Formation energy, density and mean nearest-neighbour distance in crystals of space group R3m

Below are formation energy, density and mean nearest-neighbour distance for 13 crystals of space group R3m. All values come from PBE+D3 calculations run in SIESTA 5.4.2.

\begin{tabular}{lrrr}
\hline
crystal & formation energy (eV/atom) & density (g/cm³) & mean nearest-neighbour distance (Å) \\
\hline
KNaLi2I2Cl2 & -1.80 & 3.067 & 2.90 \\
ZnS & -0.88 & 4.072 & 2.35 \\
BaCaI2F2 & -3.10 & 4.498 & 2.72 \\
In2AsP & -0.25 & 5.003 & 2.60 \\
In2TeSe & -0.45 & 5.421 & 2.78 \\
Zn5Te4Se & -0.35 & 5.421 & 2.61 \\
ZnCdTeSe & -0.45 & 5.462 & 2.58 \\
Cd5Te4Se & -0.39 & 5.680 & 2.78 \\
CdHgSeS & -0.47 & 6.359 & 2.58 \\
Hg6PbS7 & -0.33 & 7.050 & 2.59 \\
Hg6PbTe7 & -0.15 & 7.269 & 2.88 \\
Hg6PbSe7 & -0.29 & 7.383 & 2.72 \\
Hg5Te4Se & -0.18 & 7.753 & 2.79 \\
\hline
\end{tabular}

The mean nearest-neighbour distance ranges from 2.35 Å for ZnS to 2.90 Å for KNaLi2I2Cl2. Mean nearest-neighbour distance and formation energy do not appear to be linked in any clear way here. With mean nearest-neighbour distances of 2.90 Å and 2.88 Å, KNaLi2I2Cl2 and Hg6PbTe7 are close in mean nearest-neighbour distance. Their formation energies, -1.80 eV/atom and -0.15 eV/atom, differ clearly.